Computed values: volume per atom and density of crystals that contain strontium

Below you will find 11 crystals that contain strontium. Their volume per atom and density were calculated with PBE, and the unnamed code was the program used. Strictly speaking, the mean atomic mass is not a result of these calculations but a value that follows from the formula.

```json
[
  {"crystal": "SrHf2O5 (Cmmm)", "volume per atom (Å³)": 14.1, "mean atomic mass (u)": 65.57, "density (g/cm³)": 7.7},
  {"crystal": "SrCuB5 (P3m1)", "volume per atom (Å³)": 14.6, "mean atomic mass (u)": 29.32, "density (g/cm³)": 3.3},
  {"crystal": "SrRe2 (cubic Laves)", "volume per atom (Å³)": 20.0, "mean atomic mass (u)": 153.35, "density (g/cm³)": 12.7},
  {"crystal": "SrAl3 (P4mm)", "volume per atom (Å³)": 22.4, "mean atomic mass (u)": 42.14, "density (g/cm³)": 3.1},
  {"crystal": "SrCdSiS4 (Ama2)", "volume per atom (Å³)": 24.7, "mean atomic mass (u)": 50.91, "density (g/cm³)": 3.4},
  {"crystal": "SrMo2 (Pnnm)", "volume per atom (Å³)": 25.1, "mean atomic mass (u)": 93.17, "density (g/cm³)": 6.2},
  {"crystal": "SrHf (R-3m)", "volume per atom (Å³)": 30.4, "mean atomic mass (u)": 133.06, "density (g/cm³)": 7.3},
  {"crystal": "Sr3Os (Cu3Au type)", "volume per atom (Å³)": 31.3, "mean atomic mass (u)": 113.27, "density (g/cm³)": 6.0},
  {"crystal": "SrTe (P4mm)", "volume per atom (Å³)": 34.2, "mean atomic mass (u)": 107.61, "density (g/cm³)": 5.2},
  {"crystal": "Sr3Ag (Cu3Au type)", "volume per atom (Å³)": 41.0, "mean atomic mass (u)": 92.68, "density (g/cm³)": 3.8},
  {"crystal": "Sr4Ir (Pm-3m)", "volume per atom (Å³)": 43.0, "mean atomic mass (u)": 108.54, "density (g/cm³)": 4.2}
]
```

One trend stands out: when the density is higher, the mean atomic mass is in most cases higher too. Looking closely, SrHf2O5 and Sr4Ir do not fit the pattern. The density is 7.7 g/cm³ for SrHf2O5 and 4.2 g/cm³ for Sr4Ir, while the mean atomic mass is 65.57 u for SrHf2O5 and 108.54 u for Sr4Ir, so the mean atomic mass of SrHf2O5 is lower. Since density is mean atomic mass divided by volume per atom, heavier atoms can be outweighed by a larger volume. That is what happens for Sr4Ir: its volume per atom is 43.0 Å³, against 14.1 Å³ for SrHf2O5, so it ends up less dense despite its heavier atoms. The highest density belongs to SrRe2, at 12.7 g/cm³. At the other end sits SrAl3, whose density of 3.1 g/cm³ is the lowest in the table.